The maximum shift of a host atom and defect formation energy shown below were not measured but calculated, with PBEsol in VASP 6.6.1, for 11 oxygen interstitials.

| crystal | crystal structure | defect | max. shift of a host atom (Å) | defect formation energy (eV) |
|---|---|---|---|---|
| HfWC | P3m1 | O interstitial, cell of 28 atoms | 2.141 | -2.8 |
| SiO2 | Pnnm | O interstitial, +0.8% biaxial strain in the (100) plane, cell of 25 atoms | 0.803 | 5.1 |
| Al2GaInO6 | R3 | O interstitial, cell of 41 atoms | 0.688 | 2.5 |
| GaBi | zinc blende | O interstitial, cell of 33 atoms | 0.668 | -1.2 |
| C | diamond | O interstitial, cell of 33 atoms | 0.401 | 7.6 |
| ScInCu2O4 | R-3m | O interstitial, cell of 33 atoms | 0.353 | -0.5 |
| Sr2CuAsO6 | Fm-3m | O interstitial, cell of 41 atoms | 0.339 | 2.8 |
| ZnAg3 | P6_3/mmc | O interstitial, cell of 25 atoms | 0.285 | -0.4 |
| KMnAs | P4/nmm | O interstitial, cell of 25 atoms | 0.162 | -0.7 |
| Pd | fcc | O interstitial, cell of 28 atoms | 0.116 | 1.5 |
| NbP | WC type | O interstitial, cell of 37 atoms | 0.105 | -1.8 |

Of all the crystals listed, the O interstitial in C has the highest defect formation energy (7.6 eV) and the O interstitial in HfWC the lowest (-2.8 eV). Knowing the defect formation energy of a crystal in this table does not tell us much about its maximum shift of a host atom, since the two show no clear relation here. In this example the defects carry no charge, and their energies are for atoms exchanged with the pure elements.